### Crystals that contain germanium: volume per atom, density and formation energy

Each row holds one of 8 crystals that contain germanium. The columns give the volume per atom, density and formation energy, calculated with PBE in VASP.

| crystal | structure | volume per atom (Å³) | density (g/cm³) | formation energy (eV/atom) |
|---|---|---|---|---|
| SiGe5 | Imm2 | 23.163 | 4.7 | 0.01 |
| HfNiGe5 | P4/mmm | 17.722 | 8.0 | -0.01 |
| ScAuGe | P4_222 | 22.017 | 7.9 | -0.31 |
| Ni6Pt2Si7Ge | Pm | 13.225 | 7.9 | -0.51 |
| ZrTiGe2 | Pmma | 17.901 | 6.6 | -0.52 |
| SiGe3O8 | Pmmm | 9.314 | 5.6 | -1.84 |
| SiGeO4 | P1 | 16.123 | 2.8 | -2.20 |
| Hf3GeO8 | Cmcm | 11.964 | 8.5 | -3.01 |

The largest value of the volume per atom is 23.163 Å³, for SiGe5. The smallest is 9.314 Å³, for SiGe3O8. A larger volume per atom tends to go with a higher formation energy. The rule does not hold for every pair. ScAuGe and HfNiGe5 form an exception. The volume per atom of ScAuGe is 22.017 Å³, against 17.722 Å³ for HfNiGe5. The formation energy of ScAuGe is -0.31 eV/atom, which is lower than the -0.01 eV/atom of HfNiGe5. Among the crystals, 3 contain oxygen. Their mean volume per atom is 12.467 Å³, against 18.806 Å³ for the rest.